The table lists the net spin moment per atom and density of 7 crystals that contain silicon, calculated with PBEsol in VASP.

| crystal | net moment per atom (μB) | density (g/cm³) |
|---|---|---|
| Fe2Co6NiSi3 (I4/mmm) | 1.0 | 8.0 |
| La2MnCoSiGe (Pm) | 0.2 | 6.9 |
| MnCo3Si4 (R3) | 0.2 | 6.6 |
| NbCrSi3C5 (P3m1) | 0.1 | 4.3 |
| Fe4Co2SiGe (Pmn2_1) | 1.2 | 8.4 |
| Sc2MnFeSi2 (P-4m2) | 0.5 | 4.7 |
| MnRhSi (Pnma) | 1.1 | 7.8 |

The density and the net spin moment per atom tend to rise together: a higher density usually goes with a larger net spin moment per atom. An exception is La2MnCoSiGe, whose density of 6.9 g/cm³ is higher than that of Sc2MnFeSi2 (4.7 g/cm³), while its net spin moment per atom, 0.2 μB, is smaller than that of Sc2MnFeSi2, 0.5 μB.

The results say nothing about whether each crystal can be made. Some of them have been described only on paper.